## Films that contain fluorine and their calculated minimum direct gap, electron affinity and ionisation energy

This table covers 12 films that contain fluorine. For each crystal it gives the minimum direct gap, electron affinity and ionisation energy. The values come from calculations with HSE06@PBE, run in GPAW 26.7.0. The crystal structures had been relaxed beforehand with a different method, PBEsol.

| crystal | crystal structure | film | minimum direct gap (eV) | electron affinity (eV) | ionisation energy (eV) |
|---|---|---|---|---|---|
| SrZnNF(100) | P4/nmm | 3.7 Å | 1.995 | 1.958 | 3.95 |
| ZrNF(001) | P2_1/c | 5.3 Å | 2.322 | 1.259 | 3.58 |
| SrCa2F6(10-10) | P-3m1 | 13.6 Å | 7.790 | 1.176 | 8.88 |
| PbClF(100) | P4/nmm | 4.1 Å | 4.951 | 2.952 | 7.80 |
| BaCa2F6(10-10) | P-3m1 | 7.0 Å | 7.953 | 1.169 | 9.04 |
| Cs2SnF6(11-20) | P-3m1 | 12.6 Å | 7.550 | 2.251 | 9.79 |
| BaSrNF(11-20) | R3m | 5.8 Å | 1.314 | 1.659 | 2.87 |
| ZrSiN2F2(010) | Fdd2 | 9.8 Å | 4.229 | 2.726 | 6.96 |
| SrBrF(100) | P4/nmm | 6.3 Å | 4.924 | 1.406 | 6.33 |
| SrF2(110) | – | 8 Å, Sr at the surface | 7.566 | 0.822 | 8.39 |
| SrPbF4(11-20) | R-3m | 4.1 Å | 6.571 | 1.155 | 7.63 |
| CsHF2(100) | I4/mcm | 6.1 Å | 8.387 | 0.985 | 9.37 |

- As a rule, a higher ionisation energy goes with a larger minimum direct gap in this table.
- Compare Cs2SnF6(11-20) with SrCa2F6(10-10). The ionisation energy is higher for Cs2SnF6(11-20) (9.79 eV against 8.88 eV). The minimum direct gap is smaller for Cs2SnF6(11-20) (7.550 eV against 7.790 eV). This runs against the tendency.
- Consider the 4 crystals that contain nitrogen. Their minimum direct gap has a mean of 2.465 eV. The other crystals have a mean minimum direct gap of 6.962 eV.